The maximum zone-centre phonon frequency without LO shift, bulk modulus and shear modulus given below for 17 crystals that contain cobalt come from calculations with PET-OMat-S in UPET 0.3.1.

| crystal | max. phonon at Γ, no LO shift (cm⁻¹) | bulk modulus (GPa) | shear modulus (GPa) |
|---|---|---|---|
| Ti4CoIr7 (C2/m) | 315.07 | 233 | 103.37 |
| VCo6Ge6 (P6/mmm) | 372.24 | 170 | 94.01 |
| Ca2TiCoO6 (P4/mmm) | 759.51 | 153 | 87.37 |
| Co5CuPt2 (P3m1) | 282.89 | 188 | 85.00 |
| MnFe14Co (Cmmm) | 312.27 | 144 | 83.56 |
| La2CoSiO6 (P4/mmm) | 828.28 | 154 | 83.49 |
| Al2CoCu (Cmme) | 501.16 | 143 | 75.21 |
| Al2CoRu (P2_1) | 404.17 | 172 | 67.65 |
| CeFeCoGe2 (I-4m2) | 300.79 | 113 | 67.05 |
| Ga3CoCu (P3m1) | 253.91 | 111 | 58.98 |
| Fe2CoPd (Cmmm) | 298.79 | 170 | 50.82 |
| V2Co3PtSi2 (Pm) | 360.89 | 170 | 50.69 |
| Fe7Co5Ni2 (P2/m) | 283.79 | 166 | 48.71 |
| Co2Ni3Si10 (C2/m) | 393.09 | 149 | 47.61 |
| Co6Ni2SiGe3 (P3m1) | 355.45 | 190 | 38.75 |
| CoCuSn2 (Pmn2_1) | 216.67 | 94 | 31.15 |
| Li6CoSb2 (P-62m) | 377.80 | 32 | 14.26 |

- Within this table, the shear modulus and the maximum zone-centre phonon frequency without LO shift show no clear relation to each other.
- Across the table, the maximum zone-centre phonon frequency without LO shift ranges from 216.67 cm⁻¹ for CoCuSn2 to 828.28 cm⁻¹ for La2CoSiO6.
- Although the shear modulus is almost identical for Co5CuPt2 (85.00 GPa) and La2CoSiO6 (83.49 GPa), the maximum zone-centre phonon frequency without LO shift is 282.89 cm⁻¹ for the former and 828.28 cm⁻¹ for the latter.

Whether every one of these crystals can actually be made is not something these calculations show, and some are known only on paper.